**Lattice parameter a and density across a set of crystals of space group P3m1 that contain carbon**

Each row of the table belongs to one of 16 crystals of space group P3m1 that contain carbon and gives lattice parameter a and density, calculated with LDA in GPAW 26.7.0.

| crystal | a (Å) | density (g/cm³) |
|---|---|---|
| Si5C | 3.5494 | 2.6 |
| Si6GeC5 | 3.0430 | 3.6 |
| TiSiC2 | 3.2255 | 3.7 |
| Zr2Si4Ge3C3 | 3.3104 | 4.8 |
| Si3Ge5Sn3C | 3.9512 | 5.1 |
| Ti2Cr2SiC3 | 2.9314 | 5.5 |
| SiSnC2 | 3.2952 | 5.6 |
| Si3Ge2PbC2 | 3.1550 | 6.0 |
| NbGeC2 | 3.2606 | 6.2 |
| SnPbCS | 3.6028 | 6.8 |
| GeSn6C5 | 3.5743 | 6.9 |
| Nb2Cr2SiC3 | 3.0059 | 6.9 |
| Ti3Mo3C2N4 | 2.8753 | 7.3 |
| TaSiC2 | 3.1750 | 8.1 |
| GePb3C2 | 3.6479 | 9.4 |
| TaWMo2C4 | 2.9013 | 12.3 |

The density does not follow the lattice parameter a in any clear way across these crystals. Taking the 10 crystals that contain silicon as one group, their mean density is 5.2 g/cm³, against 8.2 g/cm³ for the rest.